# Values of density and volume per atom for crystals that contain fluorine

This table lists the density and volume per atom of 12 crystals that contain fluorine, calculated with PBE in the unnamed plane-wave code. Unlike the other columns, the mean atomic mass is simply worked out from each formula.

| crystal | structure | density (g/cm³) | volume per atom (Å³) | mean atomic mass (u) |
|---|---|---|---|---|
| BeGeF4 | Cmmm | 3.8 | 11.5 | 26 |
| W2F3 | P6/mmm | 9.8 | 14.4 | 85 |
| Al3Si2F | P6/mmm | 2.6 | 16.5 | 26 |
| Na3SF | R-3c | 2.2 | 18.0 | 24 |
| LaF5 | P4/mmm | 3.4 | 18.9 | 39 |
| CaSnF6 | R-3 | 2.9 | 19.2 | 34 |
| YGaF4 | Cmmm | 3.3 | 19.8 | 39 |
| BaZnPF | P4/nmm | 5.1 | 20.7 | 63 |
| Sn2F | antifluorite | 6.0 | 23.5 | 85 |
| InF | zinc blende | 4.1 | 27.1 | 67 |
| La3F | Fm-3m | 6.4 | 28.1 | 109 |
| LaY4F | P4/mmm | 3.7 | 38.3 | 86 |

Among these, W2F3 has the highest density (9.8 g/cm³) and Na3SF has the lowest density (2.2 g/cm³). The mean atomic mass and the density mostly move together, so a higher mean atomic mass usually means a higher density. YGaF4 and BeGeF4 go against the trend. With 39 u against 26 u, YGaF4 has the higher mean atomic mass, yet its density of 3.3 g/cm³ is lower than the 3.8 g/cm³ of BeGeF4. The volume per atom explains why YGaF4 is less dense than BeGeF4 despite its heavier atoms: 19.8 Å³ for YGaF4 against 11.5 Å³ for BeGeF4. With density equal to mean atomic mass over volume per atom, the extra room wins out over the higher mass.